# Overview of surface energy, density of states near the Fermi level, net spin moment per atom and work function in films that contain copper

This page collects the surface energy, density of states near the Fermi level, net spin moment per atom and work function of 12 films that contain copper, as calculated with PBE in VASP.

| crystal | crystal structure | film | surface energy (J/m²) | DOS within 0.2 eV of the Fermi level (states/eV per atom) | net moment per atom (μB) | work function (eV) |
|---|---|---|---|---|---|---|
| Fe2CoCu(110) | Pmmm | 8.3 Å | 1.968 | 1.026 | 1.741 | 4.80 |
| MnCu5(001) | P2/m | 19.0 Å | 1.247 | 0.451 | 0.621 | 4.61 |
| Co2Cu(100) | I4/mmm | 6.4 Å | 2.090 | 0.949 | 1.150 | 4.37 |
| AlCoCu(110) | half-Heusler | 3.9 Å | 1.172 | 0.967 | 0.357 | 4.28 |
| CoCu(11-20) | WC type | 8.7 Å | 1.899 | 1.014 | 0.831 | 4.44 |
| Ti3Al2Cu(001) | P2/m | 13.6 Å | 1.738 | 0.930 | 0.210 | 4.41 |
| MnCu(11-20) | R-3m | 6.4 Å | 1.546 | 0.793 | 1.847 | 4.01 |
| CoNi2Cu3(110) | Pmmm | 4.1 Å | 1.622 | 0.936 | 0.504 | 4.88 |
| Co3Cu(111) | Cu3Au type | 6.1 Å | 1.810 | 0.944 | 1.306 | 4.95 |
| CoNi2Cu(110) | P4mm | 7.1 Å | 2.084 | 1.403 | 0.735 | 4.72 |
| MnAl2Cu(110) | P4/mmm | 8.0 Å | 1.512 | 0.569 | 0.673 | 4.58 |
| CrCuF4(100) | Cmmm | 6.8 Å | 0.800 | 0.676 | 0.626 | 5.70 |

Of all the entries, CoNi2Cu(110) comes out with the highest density of states near the Fermi level (1.403 states/eV per atom) and MnCu5(001) with the lowest density of states near the Fermi level (0.451 states/eV per atom). Broadly speaking, crystals whose surface energy is higher mostly have a higher density of states near the Fermi level too. This does not hold for Ti3Al2Cu(001) and AlCoCu(110). The surface energy of Ti3Al2Cu(001) is higher (1.738 J/m² against 1.172 J/m²), but its density of states near the Fermi level of 0.930 states/eV per atom is lower than the 0.967 states/eV per atom of AlCoCu(110). The same happens with MnCu5(001) and CrCuF4(100): MnCu5(001) has the higher surface energy (1.247 J/m² vs 0.800 J/m²), while its density of states near the Fermi level (0.451 states/eV per atom) is lower than that of CrCuF4(100) (0.676 states/eV per atom). Taking only the 3 crystals that contain manganese, the mean density of states near the Fermi level is 0.604 states/eV per atom. For the others it is 0.983 states/eV per atom.